Calculated formation energy, mean nearest-neighbour distance and density for crystals that contain carbon

SevenNet-l3i5 calculations in SevenNet supplied the formation energy, mean nearest-neighbour distance and density of the 13 crystals that contain carbon in the following table. The mean atomic mass is not a calculated result. It follows directly from the chemical formula.

```
crystal     structure  formation energy (eV/atom)  mean atomic mass (u)  mean nearest-neighbour distance (Å)  density (g/cm³)
Si3CO8           Fmm2                       −2.24                 18.69                                 1.51            1.976
Zr2CN           P-6m2                       −1.18                 52.12                                 2.32            6.722
Ti5Al2C3         R-3m                       −0.81                 32.93                                 2.26            4.115
Ti8C5            R-3m                       −0.81                 34.08                                 2.12            4.539
Nb2AsC       P6_3/mmc                       −0.66                 68.19                                 2.35            7.750
Ta2WCN2            Pm                       −0.53                 97.63                                 2.09           14.029
Mn3AlC          Pm-3m                       −0.27                 40.76                                 2.06            6.128
Y3H5C           P-62m                       −0.26                 31.53                                 2.25            4.195
MgAl2C2         P-3m1                       −0.13                 20.46                                 2.11            2.935
Si7SnC8           R3m                       −0.07                 25.71                                 1.91            3.812
In2Pt10TeC       Pmmm                       −0.01                165.72                                 2.53           16.428
Si5C             P3m1                        0.22                 25.41                                 2.12            2.522
SiPbC2           P3m1                        0.84                 64.83                                 2.03            7.570
```

The density and the formation energy show no evident connection here. The highest formation energy belongs to SiPbC2 (0.84 eV/atom) and the lowest to Si3CO8 (−2.24 eV/atom).